# Calculated surface energy, band gap and electron affinity of films with (10-11) faces that contain oxygen

For 10 films with (10-11) faces that contain oxygen, the surface energy, band gap and electron affinity were calculated with PBEsol. The calculations were run in Quantum ESPRESSO 7.5, and the results are collected in the table below.

```
crystal         crystal structure    film  surface energy (J/m²)  band gap (eV)  electron affinity (eV)
La2SO2(10-11)               P-3m1   9.3 Å                   0.61          2.868                   2.003
NaNbO3(10-11)                 R-3  17.7 Å                   0.69          3.866                   2.684
GaSiO3(10-11)               P-31m  10.1 Å                   1.16          3.215                   3.752
Y2TeO6(10-11)                 R-3   4.9 Å                   0.76          2.860                   2.951
GaInO3(10-11)                 R-3   8.6 Å                   1.65          1.262                   5.225
MgGeO3(10-11)                 R-3   8.2 Å                   1.71          2.336                   3.558
TiO2(10-11)                P6_222   3.9 Å                   0.55          2.716                   4.757
CdTiO3(10-11)                 R-3   8.7 Å                   1.09          2.642                   3.577
AlGaO3(10-11)                 R-3   8.1 Å                   1.93          2.777                   4.500
SrSb2O6(10-11)              P-31m  10.5 Å                   0.90          2.192                   4.736
```

The table shows a tendency for the band gap to decrease as the electron affinity increases. AlGaO3(10-11) and MgGeO3(10-11) run against this tendency. AlGaO3(10-11) has the larger electron affinity (4.500 eV against 3.558 eV), yet its band gap is larger (2.777 eV against 2.336 eV).